Listed below are 9 crystals of three elements together with their net spin moments per atom, as obtained from calculations with WC in FLEUR MaX-R8.1. Prior to these calculations, the structures had been relaxed with PBEsol. The column for mean atomic mass requires no calculation, since it is determined by the chemical formula.

| crystal | structure | mean atomic mass (u) | net moment per atom (μB) |
|---|---|---|---|
| Co3Cu3Sn2 | Amm2 | 75.6 | 0.22 |
| FeMoB2 | Pmc2_1 | 43.4 | 0.35 |
| Ti3Cr2N5 | C2/m | 31.8 | 0.38 |
| LaFeNi4 | P-6m2 | 71.6 | 0.64 |
| CoNiPd | P3m1 | 74.7 | 0.90 |
| CrCo2Si | Heusler | 49.5 | 1.00 |
| Co2NiPd | P2_1/m | 70.7 | 1.10 |
| Fe3Co3Si2 | R3m | 50.1 | 1.30 |
| FeCo12Ir | R-3 | 68.2 | 1.57 |

Knowledge of the net spin moment per atom of a crystal in this table gives little indication of its mean atomic mass. A comparison of group means shows that the 6 crystals that contain cobalt average 1.02 μB in net spin moment per atom, and the others 0.46 μB.